Using PBE in CP2K, the gap between filled and empty levels and maximum atomic spin moment were calculated for 8 point defects in crystals that contain hafnium, and these values make up the table below.

```
crystal    crystal structure                                            defect  gap between filled and empty levels (eV)  max. spin moment of an atom (μB)
ZrHfGe2O8                I-4                        Ga-doped, cell of 24 atoms                                      0.00                              0.12
ZrHf3O8                P-4m2        Hf vacancy (site 1 of 2), cell of 47 atoms                                      0.37                              0.75
Hf2TiVO8                  Pm  V-on-Hf antisite (site 2 of 2), cell of 24 atoms                                      0.40                              1.05
Zr2HfSiO8               Cmmm                      Hf vacancy, cell of 47 atoms                                      0.00                              0.49
HfTi3O8                 P2/m                                           6.25% F                                      0.06                              0.51
HfSiO4                 F-43m                        Ga-doped, cell of 24 atoms                                      0.00                              0.12
Zr3HfO8                I-42m                  F interstitial, cell of 25 atoms                                      1.40                              0.53
HfSn3O8                 C2/m                                           12.5% N                                      1.05                              0.99
```

In most cases, the crystals with a larger maximum atomic spin moment are also the ones whose gap between filled and empty levels is larger, so the two properties tend to rise together. Not all crystals fit this pattern, as the case of the V-on-Hf antisite in Hf2TiVO8 and the F interstitial in Zr3HfO8 shows: the maximum atomic spin moment of the V-on-Hf antisite in Hf2TiVO8 is larger (1.05 μB against 0.53 μB), while its gap between filled and empty levels is smaller (0.40 eV against 1.40 eV).